Crystals that contain tungsten, with calculated formation energy and volume per atom

Each row holds one of 10 crystals that contain tungsten. The columns give the formation energy and volume per atom, calculated with optB88-vdW in CP2K.

| crystal | formation energy (eV/atom) | volume per atom (Å³) |
|---|---|---|
| Hf3WSe3S5 (Pm) | −1.277 | 22.1 |
| NbWSe4 (P-6m2) | −0.700 | 22.2 |
| TiWMo2Se8 (Pmm2) | −0.699 | 21.7 |
| Nb2W2TeSe7 (Pm) | −0.639 | 23.0 |
| Ti3VWSi3 (P6_322) | −0.577 | 14.9 |
| W2Mo2Te5S3 (Pm) | −0.406 | 24.3 |
| WMo3Te7S (Pm) | −0.191 | 26.3 |
| NbWSiC (R3m) | −0.141 | 13.9 |
| ReWTe3S (P3m1) | −0.036 | 24.9 |
| WSi (CsCl type) | 0.322 | 14.4 |

The largest volume per atom in the table belongs to WMo3Te7S, at 26.3 Å³. The smallest belongs to NbWSiC, at 13.9 Å³. The volume per atom and the formation energy show no clear relation in this table. The 3 crystals that contain silicon have a mean volume per atom of 14.4 Å³. The other crystals have a mean of 23.5 Å³.